Calculated shortest interatomic distance, density and volume per atom for crystals with the zinc-blende structure that contain sulfur

This brief covers 7 crystals with the zinc-blende structure that contain sulfur. Their shortest interatomic distance, density and volume per atom were calculated with PBE, run in the unnamed code.

```
crystal  shortest distance (Å)  density (g/cm³)  volume per atom (Å³)
HgS                       2.60             7.18                 26.89
PbS                       2.88             5.41                 36.72
CdS                       2.57             4.61                 26.02
ZnS                       2.36             4.01                 20.16
VS                        2.32             3.58                 19.26
BaS                       3.05             3.23                 43.53
BeS                       2.11             2.35                 14.49
```

The largest shortest interatomic distance belongs to BaS and the smallest shortest interatomic distance to BeS. Sorted by volume per atom, the crystals fall in exactly the same order as sorted by shortest interatomic distance, without exception. Down one group of the periodic table, the shortest interatomic distance increases step by step: ZnS 2.36 Å, CdS 2.57 Å, HgS 2.60 Å.